Listed in the table are the longitudinal speeds of sound of 17 crystals that contain tin, computed with SevenNet-0+D3(BJ) using the SevenNet 0.13.0 code. The mean atomic mass was not obtained from the calculations but simply worked out from each formula.

<table>
<tr><th>crystal</th><th>mean atomic mass (u)</th><th>longitudinal speed of sound (km/s)</th></tr>
<tr><td>CsSnI3 (cubic perovskite)</td><td>126</td><td>2.386</td></tr>
<tr><td>CsSnI2Br (Imma)</td><td>117</td><td>2.566</td></tr>
<tr><td>Ba2Sr4SnPbO2 (P-4m2)</td><td>98</td><td>3.582</td></tr>
<tr><td>Hf2TiSnO8 (Immm)</td><td>54</td><td>6.494</td></tr>
<tr><td>ZnSnN2 (P2_1/c)</td><td>53</td><td>5.625</td></tr>
<tr><td>KLaSn2O6 (Amm2)</td><td>51</td><td>6.234</td></tr>
<tr><td>BaSrTiSnO6 (F-43m)</td><td>49</td><td>6.823</td></tr>
<tr><td>ZnSnO3 (C2/m)</td><td>46</td><td>5.521</td></tr>
<tr><td>GeSnO4 (Pmmm)</td><td>43</td><td>7.152</td></tr>
<tr><td>Zn2GeSnO6 (C2/m)</td><td>42</td><td>5.804</td></tr>
<tr><td>Zn4SiSnO8 (F-43m)</td><td>38</td><td>6.188</td></tr>
<tr><td>SnSiO4 (R-3m)</td><td>35</td><td>7.162</td></tr>
<tr><td>Mg4Zr2SiSnN8 (P1)</td><td>34</td><td>6.934</td></tr>
<tr><td>TiSi3Sn2O12 (P2)</td><td>31</td><td>3.569</td></tr>
<tr><td>Ti2SiSnO8 (Cmm2)</td><td>31</td><td>8.531</td></tr>
<tr><td>Si3SnO8 (P2)</td><td>28</td><td>8.787</td></tr>
<tr><td>Si6GeSnO16 (C2/m)</td><td>26</td><td>9.897</td></tr>
</table>

Of all the crystals in the table, Si6GeSnO16 has the highest longitudinal speed of sound, at 9.897 km/s, and CsSnI3 the lowest longitudinal speed of sound, at 2.386 km/s. As a rule, though not without exceptions, the crystals whose mean atomic mass is higher have a lower longitudinal speed of sound. Not every pair follows this pattern. Compare BaSrTiSnO6 and TiSi3Sn2O12: BaSrTiSnO6 has the higher mean atomic mass, 49 u to 31 u, and still its longitudinal speed of sound, 6.823 km/s, is higher than the 3.569 km/s of TiSi3Sn2O12. The 13 crystals that contain oxygen have a mean longitudinal speed of sound of 6.596 km/s, while the rest average 4.378 km/s.